### Formation energy, mean nearest-neighbour distance and effective electron mass of crystals that contain calcium

This page collects 11 crystals that contain calcium together with their formation energy, mean nearest-neighbour distance and effective electron mass, which we calculated with r2SCAN using VASP 6.6.1.

\begin{tabular}{lrrrr}
\hline
crystal & structure & formation energy (eV/atom) & mean nearest-neighbour distance (Å) & electron mass (mₑ) \\
\hline
SrCaHfTiO6 & F-43m & -3.55 & 2.129 & 0.66 \\
CaZrO3 & cubic perovskite & -3.45 & 2.228 & 0.53 \\
Ca2ScTaO6 & Fm-3m & -3.39 & 2.147 & 0.56 \\
CaZrTiPbO6 & F-43m & -3.04 & 2.139 & 0.70 \\
CaMgGe4O10 & P1 & -2.22 & 1.825 & 0.35 \\
CaMoPb2O6 & Fm-3m & -2.04 & 2.142 & 0.74 \\
CaZn3O4 & Pmm2 & -1.97 & 2.008 & 0.27 \\
Ca8Bi3PO2 & Amm2 & -1.77 & 2.654 & 0.26 \\
CaMgNCl & I-4m2 & -1.34 & 2.268 & 0.26 \\
Ca6Sb2AsN & Fm-3m & -1.21 & 2.688 & 0.27 \\
Ca2AuN & Heusler & -0.35 & 2.908 & 0.17 \\
\hline
\end{tabular}

Sorting the table by formation energy shows the effective electron mass mostly falling, so crystals with a higher formation energy usually have a smaller effective electron mass. One exception to this is CaMoPb2O6, which has a higher formation energy than CaZrO3 (−2.04 eV/atom against −3.45 eV/atom), yet its effective electron mass of 0.74 mₑ is larger than the 0.53 mₑ of CaZrO3.